# Crystals that contain sulfur: density, effective electron mass and effective hole mass

For 10 crystals that contain sulfur I have put together the density, effective electron mass and effective hole mass below. None of these numbers are measured. They come from PBE+D3(BJ) calculations run in VASP.

```
crystal       structure  density (g/cm³)  electron mass (mₑ)  hole mass (mₑ)
Ge2SeS3              Cm             3.40               0.560           1.547
Al8Se7S            P3m1             3.45               0.669           0.436
Al2Ga2Te2SeS       P3m1             4.37               0.162           0.308
Sb2S3             P-3m1             4.67               0.209           0.653
Ga4Se3S           P-6m2             4.81               0.163           0.253
ZrHf2TiS8          C2/m             5.01               0.623           0.587
GaIn3Se3S            Pm             5.19               0.083           0.140
Sb4TeSeS2I4          Pm             5.69               0.308           1.555
W2Mo2Se3S5           Pm             7.22               0.633           0.797
WMoTeS3            P3m1             7.39               0.573           0.843
```

WMoTeS3 has the highest density in the table, at 7.39 g/cm³. The lowest density belongs to Ge2SeS3, at 3.40 g/cm³. If you sort the crystals by effective hole mass, the density jumps around without any clear trend. Ge2SeS3 and Sb4TeSeS2I4 have nearly the same effective hole mass (1.547 mₑ and 1.555 mₑ), but their density differs clearly: 3.40 g/cm³ against 5.69 g/cm³.